A survey of elastic constant C11, minimum optical phonon frequency and elastic constant C12 in crystals of space group R-3m that contain fluorine

The table below lists the calculated elastic constant C11, minimum optical phonon frequency and elastic constant C12 of 9 crystals of space group R-3m that contain fluorine. All values were obtained with PBE in Quantum ESPRESSO.

```json
[
  {"crystal": "LiYF4", "C11 (GPa)": 124, "min. optical phonon at Γ (cm⁻¹)": -204.9, "C12 (GPa)": 48},
  {"crystal": "LiScF4", "C11 (GPa)": 134, "min. optical phonon at Γ (cm⁻¹)": -154.7, "C12 (GPa)": 54},
  {"crystal": "NaSbF4", "C11 (GPa)": 96, "min. optical phonon at Γ (cm⁻¹)": -119.3, "C12 (GPa)": 48},
  {"crystal": "ScAgF4", "C11 (GPa)": 105, "min. optical phonon at Γ (cm⁻¹)": 73.1, "C12 (GPa)": 72},
  {"crystal": "KYF4", "C11 (GPa)": 97, "min. optical phonon at Γ (cm⁻¹)": 87.0, "C12 (GPa)": 45},
  {"crystal": "AgHF2", "C11 (GPa)": 41, "min. optical phonon at Γ (cm⁻¹)": 101.3, "C12 (GPa)": 31},
  {"crystal": "NaScF4", "C11 (GPa)": 115, "min. optical phonon at Γ (cm⁻¹)": 112.5, "C12 (GPa)": 60},
  {"crystal": "NaHF2", "C11 (GPa)": 42, "min. optical phonon at Γ (cm⁻¹)": 146.5, "C12 (GPa)": 16},
  {"crystal": "LiHF2", "C11 (GPa)": 65, "min. optical phonon at Γ (cm⁻¹)": 148.8, "C12 (GPa)": 21}
]
```

As a rule, though not without exceptions, the elastic constant C11 falls as the minimum optical phonon frequency rises. The trend fails for NaScF4 against NaSbF4: NaScF4 leads in minimum optical phonon frequency (112.5 cm⁻¹ against -119.3 cm⁻¹), but its elastic constant C11 is higher (115 GPa against 96 GPa). The highest minimum optical phonon frequency in the table belongs to LiHF2 (148.8 cm⁻¹), the lowest to LiYF4 (-204.9 cm⁻¹). Averaged over the 3 crystals that contain hydrogen, the minimum optical phonon frequency is 132.2 cm⁻¹. For the remainder, the average is -34.4 cm⁻¹. The phonon frequencies in the table follow the usual convention, in which an imaginary frequency is written as a negative number. Any such value signals that the structure cannot remain stable in this form.